# Crystals that contain nitrogen, with calculated formation energy and phonon-limited resistivity at 300 K

Here you will find 7 crystals that contain nitrogen, each with its formation energy and phonon-limited resistivity at 300 K. None of these values are measured. They come from r2SCAN calculations run in the unnamed code.

| crystal | structure | formation energy (eV/atom) | resistivity from phonons at 300 K (μΩ cm) |
|---|---|---|---|
| Hf4CN3 | Cmmm | -1.75 | 14.16 |
| Ti3InN2 | P6_3/mmc | -1.45 | 83.64 |
| Zr3N | P6_322 | -1.05 | 55.60 |
| TiV2N | P4/nmm | -1.00 | 40.15 |
| Ta3VN2 | P3m1 | -0.91 | 25.09 |
| Ta2Nb2CN | P3m1 | -0.81 | 19.99 |
| TaWN2 | Imm2 | -0.77 | 25.67 |

Sorting by phonon-limited resistivity at 300 K does not put the crystals in any recognisable order of formation energy. The phonon-limited resistivity at 300 K ranges from 14.16 μΩ cm for Hf4CN3 to 83.64 μΩ cm for Ti3InN2. Of the crystals in the table, 3 contain tantalum. Their phonon-limited resistivity at 300 K averages 23.58 μΩ cm, while the other crystals average 48.39 μΩ cm.